## Crystals of space group P4/nmm that contain arsenic: formation energy and volume per atom

The table below lists the formation energy and volume per atom of 8 crystals of space group P4/nmm that contain arsenic, calculated with PBE in VASP.

```
crystal    formation energy (eV/atom)  volume per atom (Å³)
PrNi2AsP                       -0.913                 16.11
NdNi2As2                       -0.828                 16.78
SrPt2As2                       -0.757                 20.54
ErFe2As2                       -0.531                 15.58
SrAu2As2                       -0.514                 22.80
LaZn2AlAs                      -0.464                 20.71
TbCo3As                        -0.352                 15.20
FeSbAsS                         0.170                 20.24
```

Start with the extremes: the formation energy is highest for FeSbAsS, at 0.170 eV/atom, and lowest for PrNi2AsP, at -0.913 eV/atom. Compare the volume per atom and formation energy columns: no clear pattern links them. Compare SrPt2As2 and FeSbAsS: the volume per atom is almost equal (20.54 Å³ against 20.24 Å³), while the formation energy is -0.757 eV/atom against 0.170 eV/atom. Keep in mind that PBE tends to give slightly too large volumes, and therefore slightly too low densities.